Here the calculated minimum direct gap, Debye temperature, longitudinal speed of sound and bulk modulus are shown for 8 crystals that contain boron. The values come from PBEsol calculations carried out in VASP. Whether each of these crystals can be made is not something these calculations show, and some exist only on paper.

| crystal | structure | minimum direct gap (eV) | elastic Debye temperature (K) | longitudinal speed of sound (km/s) | bulk modulus (GPa) |
|---|---|---|---|---|---|
| LiAgB2Te4 | I-4 | 1.341 | 227 | 3.8 | 55.1 |
| LiBF4 | P-43m | 9.098 | 391 | 5.0 | 43.2 |
| BAsO4 | I-4 | 4.843 | 489 | 5.5 | 51.9 |
| Al2GaBAs4 | Pmm2 | 0.664 | 397 | 5.7 | 81.9 |
| GaInBP3 | P3m1 | 0.212 | 415 | 5.9 | 87.5 |
| B2SbAs | P3m1 | 1.037 | 551 | 6.7 | 119.5 |
| B3SbAs2 | I-4m2 | 0.798 | 585 | 7.0 | 126.5 |
| AlBPN | Pmc2_1 | 0.916 | 783 | 9.7 | 168.4 |

- Of the crystals in the table, AlBPN has the highest bulk modulus, at 168.4 GPa, and LiBF4 has the lowest, at 43.2 GPa.
- The longitudinal speed of sound mostly follows the bulk modulus, so that a higher bulk modulus tends to come with a higher longitudinal speed of sound.
- One exception is LiAgB2Te4 compared with LiBF4: its bulk modulus is higher, 55.1 GPa against 43.2 GPa, but its longitudinal speed of sound of 3.8 km/s is lower than the 5.0 km/s of LiBF4.